**Volume per atom, maximum zone-centre phonon frequency without LO shift and Fermi velocity for crystals of space group P4/mmm**

This table collects calculated volume per atom, maximum zone-centre phonon frequency without LO shift and Fermi velocity for 7 crystals of space group P4/mmm, obtained with PBE as implemented in VASP 6.6.1.

| crystal | volume per atom (Å³) | max. phonon at Γ, no LO shift (cm⁻¹) | mean Fermi velocity (×10⁵ m/s) |
|---|---|---|---|
| TaRuC2 | 10.7 | 552.30 | 2.639 |
| FeSn2 | 20.7 | 180.12 | 2.914 |
| La2ZnAu | 26.9 | 111.10 | 3.344 |
| Al2CoMo | 13.5 | 360.88 | 3.821 |
| ZnSnSe2 | 21.8 | 125.74 | 5.563 |
| Al2Rh | 17.0 | 356.51 | 7.201 |
| GaAgTeSe | 23.3 | 149.05 | 7.903 |

At 26.9 Å³, the volume per atom of La2ZnAu is the largest in the table, while TaRuC2 has the smallest, 10.7 Å³. On the whole, the maximum zone-centre phonon frequency without LO shift runs against the volume per atom, with a larger volume per atom usually accompanied by a lower maximum zone-centre phonon frequency without LO shift. For GaAgTeSe and ZnSnSe2, the tendency is reversed. Although GaAgTeSe has the larger volume per atom (23.3 Å³ against 21.8 Å³), its maximum zone-centre phonon frequency without LO shift of 149.05 cm⁻¹ is higher than that of ZnSnSe2, 125.74 cm⁻¹.